### Point defects in crystals that contain selenium compared by distance to the site's neighbours and maximum gap near the Fermi level

Using PBEsol in VASP 6.6.1, we computed the distance to the site's neighbours and maximum gap near the Fermi level of 11 point defects in crystals that contain selenium. The table summarizes what came out.

<table>
<tr><th>crystal</th><th>crystal structure</th><th>defect</th><th>mean distance to neighbours (Å)</th><th>max. gap near the Fermi level (eV)</th></tr>
<tr><td>HfSe2</td><td>–</td><td>Bi-doped, sheet, cell of 36 atoms</td><td>2.8674</td><td>0.6</td></tr>
<tr><td>NaInSe2</td><td>R-3m</td><td>S-doped, cell of 28 atoms</td><td>2.8138</td><td>1.1</td></tr>
<tr><td>Zn3CdTe2Se2</td><td>Pm</td><td>In-doped, cell of 32 atoms</td><td>2.8102</td><td>0.5</td></tr>
<tr><td>Ag3AsSe4</td><td>I-42m</td><td>Cd-doped, cell of 32 atoms</td><td>2.6445</td><td>0.7</td></tr>
<tr><td>Zn2Cd4Se5S</td><td>P3m1</td><td>Au-doped, cell of 36 atoms</td><td>2.5745</td><td>0.3</td></tr>
<tr><td>Cd5SeS4</td><td>Cm</td><td>In-doped, cell of 30 atoms</td><td>2.5717</td><td>0.8</td></tr>
<tr><td>MoSe2</td><td>–</td><td>8.33% Nb, sheet</td><td>2.5622</td><td>1.5</td></tr>
<tr><td>Zn4SeS3</td><td>Pm</td><td>16.7% Cl</td><td>2.5484</td><td>1.6</td></tr>
<tr><td>MgZn5Se3S3</td><td>P3m1</td><td>Cu-doped, cell of 36 atoms</td><td>2.3490</td><td>1.3</td></tr>
<tr><td>Zn3SeS2</td><td>R3</td><td>Cu-doped, cell of 24 atoms</td><td>2.2898</td><td>1.6</td></tr>
<tr><td>Cs2CdSe2O6</td><td>R-3m</td><td>Al-doped, cell of 44 atoms</td><td>1.9733</td><td>3.6</td></tr>
</table>

The distance to the site's neighbours spans a range from 1.9733 Å for Al-doped Cs2CdSe2O6 up to 2.8674 Å for Bi-doped HfSe2. The table shows an inverse tendency between distance to the site's neighbours and maximum gap near the Fermi level. A larger distance to the site's neighbours mostly comes with a smaller maximum gap near the Fermi level. S-doped NaInSe2 and Au-doped Zn2Cd4Se5S go against this tendency. The distance to the site's neighbours of S-doped NaInSe2 (2.8138 Å) is larger than that of Au-doped Zn2Cd4Se5S (2.5745 Å), yet its maximum gap near the Fermi level (1.1 eV) is larger than the maximum gap near the Fermi level of Au-doped Zn2Cd4Se5S (0.3 eV).